**Calculated elastic constant C11, density, maximum zone-centre phonon frequency without LO shift and formation energy of crystals of space group P4/mmm that contain gold**

This table holds calculated values of the elastic constant C11, density, maximum zone-centre phonon frequency without LO shift and formation energy for 11 crystals of space group P4/mmm that contain gold. All calculations used PET-OMat-S and were run in UPET.

```
crystal,C11 (GPa),density (g/cm³),"max. phonon at Γ, no LO shift (cm⁻¹)",formation energy (eV/atom)
FeNiAu2,196,14.28,205.59,0.1288
Zn2AuRe,235,13.96,200.92,0.1016
NiAg2Au4Pt,216,15.58,179.99,0.0274
In4CuAu,82,8.57,149.53,-0.1372
Mn6AlAuC2,267,8.28,671.25,-0.1598
Mg6AgAu,66,4.72,295.81,-0.2220
CsNaAu2,25,7.34,142.44,-0.2652
CsRbAu2,21,6.47,80.10,-0.3158
CsKAu2,22,6.42,115.52,-0.3172
Al3AuRu2,287,9.25,405.91,-0.6361
Ti2AuPt,217,12.48,258.87,-0.6440
```

The maximum zone-centre phonon frequency without LO shift and the elastic constant C11 broadly follow each other in this table: where one is higher, the other is mostly higher. An example that does not fit is Mg6AgAu, whose maximum zone-centre phonon frequency without LO shift (295.81 cm⁻¹) is higher than that of Zn2AuRe (200.92 cm⁻¹), although its elastic constant C11 (66 GPa) is lower than that of Zn2AuRe (235 GPa).